Table of crystals that contain gallium with their computed elastic constant C44, volume per atom and Poisson's ratio

The table below lists 16 crystals that contain gallium with their elastic constant C44, volume per atom and Poisson's ratio. All of these values come from PET-MAD-S 1.6 calculations run in UPET 0.3.1.

```
crystal,structure,C44 (GPa),volume per atom (Å³),Poisson's ratio
AlGaCu2Te4,I-4,33.01,27.43,0.3042
LiGaAg2,Heusler,54.86,15.65,0.3305
GaInN2,P4/mmm,162.75,11.09,0.2612
AlGa2As2P,I-4m2,54.59,21.97,0.2455
CaScGaN2,R3m,66.37,14.05,0.2058
ScAl2GaN4,R-3m,150.24,9.25,0.2100
GaTe,rock salt,26.49,25.17,0.2766
ScAlGaN3,P3m1,124.25,9.63,0.2391
AlGaSbAs,P3m1,27.75,25.86,0.2600
GaIn2B3Sb6,P3m1,27.34,24.68,0.2794
GaAlSb2,P-4m2,35.26,29.24,0.2717
AlGaInSb3,I4mm,21.76,26.92,0.2893
GaIn2Sb3,I-4m2,31.21,32.93,0.2714
Ga2In2SbP3,R3m,29.45,24.93,0.2824
GaAg2BS4,I-4,14.38,18.83,0.3846
Ga2InAsN2,P3m1,48.25,16.25,0.3080
```

Of all the crystals here, GaInN2 has the highest elastic constant C44, at 162.75 GPa, and GaAg2BS4 has the lowest, at 14.38 GPa. The volume per atom and the elastic constant C44 mostly pull in opposite directions here. Where the volume per atom is larger, the elastic constant C44 is usually lower.

One pair that breaks the pattern is GaAlSb2 and GaAg2BS4. The volume per atom of GaAlSb2 is 29.24 Å³ and that of GaAg2BS4 is 18.83 Å³, yet the elastic constant C44 of GaAlSb2, 35.26 GPa, is higher than the 14.38 GPa of GaAg2BS4. There is a further exception when you compare AlGaCu2Te4 with GaIn2B3Sb6. The volume per atom of AlGaCu2Te4 is larger (27.43 Å³ versus 24.68 Å³). Its elastic constant C44 is nevertheless higher, 33.01 GPa against 27.34 GPa for GaIn2B3Sb6. It is worth remembering that some of these crystals exist only on paper, and calculations of this kind do not show which of them can be made.